### Entropy at 298 K, heat capacity at 300 K and density of elemental crystals: calculated values

The table lists the calculated entropy at 298 K, heat capacity at 300 K and density of 17 elemental crystals, obtained at the PBEsol level with VASP.

| crystal | entropy at 298 K (J/(K·mol of atoms)) | isobaric heat capacity at 300 K (J/(K·mol of atoms)) | density (g/cm³) |
|---|---|---|---|
| Ir (hcp) | 37 | 25 | 22.564 |
| Re (hcp) | 37 | 25 | 21.243 |
| Au (fcc) | 48 | 26 | 19.254 |
| Au (bcc) | 48 | 26 | 19.230 |
| Tc (hcp) | 33 | 25 | 11.633 |
| In (I4/mmm) | 58 | 27 | 7.450 |
| La (hcp) | 61 | 26 | 6.691 |
| Te (P3_121) | 49 | 25 | 6.616 |
| V (bcc) | 30 | 25 | 6.532 |
| Ga (Cmce) | 41 | 25 | 6.079 |
| Ge (P4_32_12) | 35 | 23 | 5.925 |
| Sn (P6_3/mmc) | 44 | 24 | 5.649 |
| Ti (fcc) | 35 | 25 | 4.777 |
| Si (I4_1/amd) | 26 | 23 | 3.103 |
| Si (Cmcm) | 21 | 20 | 2.160 |
| Be (hcp) | 9 | 16 | 1.905 |
| Li (fcc) | 27 | 23 | 0.575 |

Where the density was higher, the heat capacity at 300 K was usually higher too. One exception was Ir compared with In. Its density was higher, at 22.564 g/cm³ versus 7.450 g/cm³, but its heat capacity at 300 K, at 25 J/(K·mol of atoms), was lower than the 27 J/(K·mol of atoms) of In.

The expected order also failed to hold for Re and La. It was Re that had the higher density, 21.243 g/cm³ against 6.691 g/cm³, but the heat capacity at 300 K of Re was lower, 25 J/(K·mol of atoms) against 26 J/(K·mol of atoms) for La. No crystal in the table exceeded the density of Ir, which came to 22.564 g/cm³, and none fell below the 0.575 g/cm³ of Li.